# Lanthanum-doped crystals: maximum gap near the Fermi level and maximum atomic spin moment

For 10 lanthanum-doped crystals, the table reports the maximum gap near the Fermi level and maximum atomic spin moment. These are calculated values: Quantum ESPRESSO was used with PBEsol throughout.

| crystal | crystal structure | defect | max. gap near the Fermi level (eV) | max. spin moment of an atom (μB) |
|---|---|---|---|---|
| BaSrNiWO6 | F-43m | La-doped, cell of 40 atoms | 0.73 | 1.45 |
| CaPdF6 | R-3 | La-doped, cell of 32 atoms | 1.51 | 0.19 |
| MgHfTiO5 | C2/m | La-doped, cell of 48 atoms | 2.25 | 0.42 |
| Ba2H3NO6 | P-62m | La-doped, cell of 24 atoms | 3.11 | 0.16 |
| Hf3TiO8 | I-42m | La-doped, cell of 24 atoms | 3.29 | 0.12 |
| SrHfC3N6 | R3 | La-doped, cell of 44 atoms | 3.35 | 0.07 |
| CaHF | half-Heusler | La-doped, cell of 24 atoms | 3.60 | 0.09 |
| ZrHf3O8 | Amm2 | La-doped, cell of 24 atoms | 3.97 | 0.37 |
| ZrHfO4 | Pban | La-doped, cell of 24 atoms | 4.05 | 0.08 |
| HfO2 | P4_2/nmc | La-doped, cell of 24 atoms | 4.61 | 0.09 |

The maximum gap near the Fermi level and the maximum atomic spin moment tend to run in opposite directions here: a larger maximum gap near the Fermi level usually comes with a smaller maximum atomic spin moment. Compare La-doped ZrHf3O8 with La-doped Hf3TiO8. Although La-doped ZrHf3O8 has the larger maximum gap near the Fermi level (3.97 eV, against 3.29 eV for La-doped Hf3TiO8), its maximum atomic spin moment of 0.37 μB is larger than the 0.12 μB of La-doped Hf3TiO8.